Survey of minimum direct gaps across crystals of two elements

This table gives the minimum direct gaps of 10 crystals of two elements. The values are results of calculations with PBE+D2 in ABINIT 10.8.3. Before these calculations, all structures were relaxed with PBE. Unlike the other columns, the mean atomic mass requires no calculation. The formula determines it.

| crystal | mean atomic mass (u) | minimum direct gap (eV) |
|---|---|---|
| LiI (wurtzite) | 66.92 | 4.365 |
| SnO2 (P6_222) | 50.24 | 1.811 |
| Si7Sn (Pmm2) | 39.41 | 0.416 |
| Si7Ge (Pmm2) | 33.65 | 0.703 |
| Al2S3 (R-3c) | 30.03 | 2.732 |
| SiO2 (C222_1) | 20.03 | 5.524 |
| SiO2 (rutile) | 20.03 | 5.076 |
| SiO2 (C2/c) | 20.03 | 5.621 |
| SiO2 (P3_221) | 20.03 | 6.001 |
| SiO2 (P6_222) | 20.03 | 5.764 |

- Among these crystals, the minimum direct gap of SiO2 (P3_221) is largest, namely 6.001 eV. That of Si7Sn is smallest, namely 0.416 eV.
- On the whole, the minimum direct gap is smaller where the mean atomic mass is higher. This is a tendency, not a law.
- Compare LiI and Si7Ge. The mean atomic mass of LiI is higher, at 66.92 u against 33.65 u. Yet its minimum direct gap is larger: 4.365 eV against 0.703 eV.
- Consider the 6 crystals that contain oxygen. Their mean minimum direct gap is 4.966 eV. The remaining crystals average 2.054 eV.